# Table of net spin moment per atom and density of states near the Fermi level for crystals of three elements

The table below gives the net spin moment per atom and density of states near the Fermi level of 9 crystals of three elements, as calculated with SCAN in VASP. All structures used here had first been relaxed with PBE.

```
crystal            net moment per atom (μB)  DOS within 0.2 eV of the Fermi level (states/eV per atom)
FeCoB2 (I-4m2)                        0.461                                                       0.29
Cr2TeSe (P-3m1)                       2.000                                                       0.35
BaCrSb2 (I4/mmm)                      0.991                                                       0.41
TaVSe5 (Pm)                           0.035                                                       0.44
Mn3Co3Ni4 (P4mm)                      1.873                                                       0.66
TiCo2Ag (P-6m2)                       0.679                                                       0.74
TmCo2Si2 (I4/mmm)                     0.365                                                       0.78
Fe4CoNi2 (R-3m)                       2.135                                                       0.82
FePtIr6 (P4/mmm)                      0.371                                                       1.04
```

The largest net spin moment per atom in the table is found for Fe4CoNi2 (2.135 μB), and the smallest for TaVSe5 (0.035 μB). In this table, the density of states near the Fermi level does not follow the net spin moment per atom in any clear way.